Calculations with LDA in FLEUR yielded the Fermi velocity and density of states near the Fermi level of 6 crystals of space group R-3m that contain silver, which are listed below. All structures used here were relaxed beforehand with PBEsol. Only the mean atomic mass is taken directly from the formula rather than from the calculations.

| crystal | mean Fermi velocity (×10⁵ m/s) | DOS within 0.2 eV of the Fermi level (states/eV per atom) | mean atomic mass (u) |
|---|---|---|---|
| AgAu | 13.4 | 0.274 | 152 |
| Ag | 13.2 | 0.275 | 108 |
| MgAg | 11.6 | 0.303 | 66 |
| NiCu2Ag | 5.4 | 0.540 | 73 |
| AlCoAg2 | 3.2 | 0.829 | 75 |
| NiAg | 3.2 | 1.000 | 83 |

The data indicate an inverse tendency: where the Fermi velocity is higher, the density of states near the Fermi level is mostly lower.